**Table of point defects in crystals that contain platinum with density of states near the Fermi level and defect formation energy**

Below are 9 point defects in crystals that contain platinum. Their density of states near the Fermi level and defect formation energy were calculated with PBE. The program was GPAW.

| crystal | crystal structure | defect | DOS within 0.4 eV of the Fermi level (states/eV per atom) | defect formation energy (eV) |
|---|---|---|---|---|
| BaPtSi | P2_13 | Si-on-Pt antisite, cell of 24 atoms | 0.4 | 2.0 |
| Fe6NiPt | Fm-3m | Pt vacancy, cell of 31 atoms | 1.2 | 2.6 |
| AlCuPt2 | Pmmm | Al vacancy, +1% biaxial strain in the (100) plane, cell of 31 atoms | 0.3 | 3.0 |
| KYPt2P2 | Pmm2 | P vacancy (site 1 of 2), cell of 23 atoms | 0.5 | 1.9 |
| GaCu6Pt | P4/mmm | Pt vacancy, cell of 31 atoms | 0.3 | 1.6 |
| Al2Pt | antifluorite | Pt vacancy, cell of 47 atoms | 0.4 | 3.5 |
| Sc2Pt3Si2 | Pbam | Pt vacancy (4-fold site), cell of 27 atoms | 0.3 | 2.7 |
| Ti4Al7Pt | Pmmm | Al vacancy (site 2 of 5), cell of 23 atoms | 0.7 | 2.1 |
| PtSb | NiAs type | H interstitial, cell of 33 atoms | 0.5 | 1.0 |

The defect formation energy ranges from 1.0 eV for the H interstitial in PtSb to 3.5 eV for the Pt vacancy in Al2Pt. There is no clear link between the density of states near the Fermi level and the defect formation energy in this set. Split the table into two groups. The 3 crystals that contain aluminium have a mean defect formation energy of 2.9 eV. The rest have a mean of 2.0 eV.

The defects are neutral. Their energies are for atoms exchanged with the pure elements.